**Minimum direct gaps of crystals of space group I-42d**

The minimum direct gaps of 17 crystals of space group I-42d were calculated with LDA, using GPAW 26.7.0, and are given in the table. Structures were relaxed beforehand with PBEsol. Mean atomic mass is not a calculated result. It follows from the formula.

```
crystal  minimum direct gap (eV)  mean atomic mass (u)
Mg2SiO4                      4.7                  20.1
CaCN2                        3.4                  20.0
Mg2GeO4                      3.3                  26.5
CaGeN2                       2.8                  35.2
Zn2SiO4                      2.8                  31.8
ZnBeO2                       2.8                  26.6
MgGeN2                       2.7                  31.2
Mg2SnO4                      2.0                  33.0
ZnGeN2                       1.7                  41.5
GeSe2                        1.6                  76.9
LiInSe2                      1.5                  69.9
InAlN2                       1.4                  42.5
MgCdTe2                      1.3                  98.0
MgSiAs2                      1.1                  50.6
AlCuSe2                      0.9                  62.1
ZnSnP2                       0.7                  61.5
GaAgTe2                      0.2                 108.2
```

Minimum direct gap spans from 0.2 eV for GaAgTe2 to 4.7 eV for Mg2SiO4. Mean atomic mass tends to be lower where minimum direct gap is larger.

GeSe2 and MgSiAs2 go against this: GeSe2 has the larger minimum direct gap (1.6 eV against 1.1 eV) but the higher mean atomic mass (76.9 u against 50.6 u). In the series Mg2SiO4 4.7 eV, Mg2GeO4 3.3 eV, Mg2SnO4 2.0 eV, one element moves down its group and minimum direct gap decreases at every step. Crystals that contain oxygen (5 of them) average 3.1 eV in minimum direct gap. The others average 1.6 eV.